For 12 sheets that contain sulfur, mean nearest-neighbour distance, density of states near the Fermi level and energy above the bulk were calculated with PBE+D3(BJ) using VASP. The results are given below.

| crystal | form | mean nearest-neighbour distance (Å) | DOS within 0.2 eV of the Fermi level (states/eV per atom) | energy above the bulk (J/m²) |
|---|---|---|---|---|
| TaMoTe2S2 | single layer | 2.5295 | 0.652 | 0.572 |
| Ta2ReMoS8 | 2 layers | 2.4140 | 0.347 | 0.583 |
| Pt2TeS | 3 layers | 2.4667 | 0.528 | 0.978 |
| SnTeS | single layer | 2.7239 | 0.305 | 0.369 |
| TiTeS | 3 layers | 2.5225 | 0.441 | 0.580 |
| HfSnTe2S2 | single layer | 2.6569 | 0.238 | 0.341 |
| ScNbS4 | single layer | 2.4641 | 0.104 | 0.480 |
| NbW3Se3S5 | single layer | 2.4497 | 0.452 | 0.615 |
| VWTeS3 | single layer | 2.4234 | 0.597 | 0.625 |
| Ta2SiS2 | 2 layers | 2.5014 | 0.346 | 0.594 |
| Zr2Sn2Se7S | single layer | 2.6516 | 0.188 | 0.384 |
| ReWTe2S2 | single layer | 2.4942 | 0.406 | 0.543 |

Crystals with a higher energy above the bulk tend to have a smaller mean nearest-neighbour distance. Compared with Ta2ReMoS8, Pt2TeS has a higher energy above the bulk (0.978 J/m² against 0.583 J/m²) but a larger mean nearest-neighbour distance (2.4667 Å against 2.4140 Å), contrary to the tendency. The mean nearest-neighbour distance ranges from 2.4140 Å for Ta2ReMoS8 to 2.7239 Å for SnTeS.